# Ionisation energy and mean nearest-neighbour distance for films that contain germanium

9 films that contain germanium are listed below with their ionisation energy and mean nearest-neighbour distance. All values were calculated with PBEsol in the unnamed code.

| crystal | crystal structure | film | ionisation energy (eV) | mean nearest-neighbour distance (Å) |
|---|---|---|---|---|
| Ag2GeO3(100) | Pmmn | 6.1 Å | 5.43 | 1.8739 |
| MgGeO3(10-11) | R-3 | 4.1 Å | 5.42 | 1.8999 |
| ZrGeO4(010) | Cmmm | 13.4 Å | 7.39 | 1.9287 |
| Si3GeC(010) | Cm | 3.5 Å | 5.16 | 1.9640 |
| Si3Ge2SnC2(11-20) | P3m1 | 9.0 Å | 4.73 | 2.0843 |
| SiGe2C(11-20) | P3m1 | 8.8 Å | 4.52 | 2.0954 |
| HfNiGe(110) | half-Heusler | 12.3 Å | 4.12 | 2.4550 |
| GeSb2Te2Se2(10-11) | R-3m | 11.0 Å | 4.52 | 2.7131 |
| GeTe(001) | P4/nmm | 17.7 Å | 4.52 | 2.8032 |

The highest ionisation energy belongs to ZrGeO4(010), at 7.39 eV. The lowest ionisation energy belongs to HfNiGe(110), at 4.12 eV. In most cases, the ionisation energy is lower where the mean nearest-neighbour distance is larger. GeTe(001) has a larger mean nearest-neighbour distance than HfNiGe(110) (2.8032 Å against 2.4550 Å). Its ionisation energy is nevertheless higher: 4.52 eV against 4.12 eV. Of the listed crystals, 3 contain oxygen. Their mean ionisation energy is 6.08 eV, against 4.59 eV for the remainder.